Table of calculated minimum direct gap and electron affinity for films that contain gallium

For 10 films that contain gallium, the minimum direct gap and electron affinity were calculated with PBEsol. The calculations were performed with GPAW, and the results are collected in the table.

```json
[
  {"crystal": "GaBSb2(11-20)", "crystal structure": "R3m", "film": "4.0 Å", "minimum direct gap (eV)": 1.086, "electron affinity (eV)": 4.16},
  {"crystal": "AlGaInP3(11-20)", "crystal structure": "P3m1", "film": "7.9 Å", "minimum direct gap (eV)": 1.519, "electron affinity (eV)": 4.12},
  {"crystal": "KGaF4(100)", "crystal structure": "I-4m2", "film": "7.4 Å", "minimum direct gap (eV)": 4.985, "electron affinity (eV)": 3.59},
  {"crystal": "GaInAs2(11-20)", "crystal structure": "R3m", "film": "10.4 Å", "minimum direct gap (eV)": 0.824, "electron affinity (eV)": 4.19},
  {"crystal": "GaSb(10-10)", "crystal structure": "–", "film": "11 Å, Sb at the surface", "minimum direct gap (eV)": 0.631, "electron affinity (eV)": 4.10},
  {"crystal": "GaInTe5(100)", "crystal structure": "I-4", "film": "7.9 Å", "minimum direct gap (eV)": 1.195, "electron affinity (eV)": 4.14},
  {"crystal": "AlGa2BAs4(11-20)", "crystal structure": "P3m1", "film": "3.8 Å", "minimum direct gap (eV)": 1.441, "electron affinity (eV)": 3.97},
  {"crystal": "AlGa3In2As6(10-10)", "crystal structure": "P31m", "film": "18.4 Å", "minimum direct gap (eV)": 0.708, "electron affinity (eV)": 4.18},
  {"crystal": "Ga2AsN(11-20)", "crystal structure": "P3m1", "film": "3.6 Å", "minimum direct gap (eV)": 2.045, "electron affinity (eV)": 3.19},
  {"crystal": "Ga3AlAs4(11-20)", "crystal structure": "P3m1", "film": "4.0 Å", "minimum direct gap (eV)": 1.809, "electron affinity (eV)": 3.79}
]
```

The largest electron affinity in the table is found for GaInAs2(11-20), at 4.19 eV, and the smallest for Ga2AsN(11-20), at 3.19 eV. In general, a larger electron affinity is accompanied by a smaller minimum direct gap. Counter to this tendency, the minimum direct gap of GaBSb2(11-20) (1.086 eV) is larger than that of GaSb(10-10) (0.631 eV), even though the electron affinity of GaBSb2(11-20) is larger (4.16 eV vs 4.10 eV). A mean electron affinity of 4.16 eV is obtained for the 4 crystals that contain indium, compared with 3.80 eV for the rest.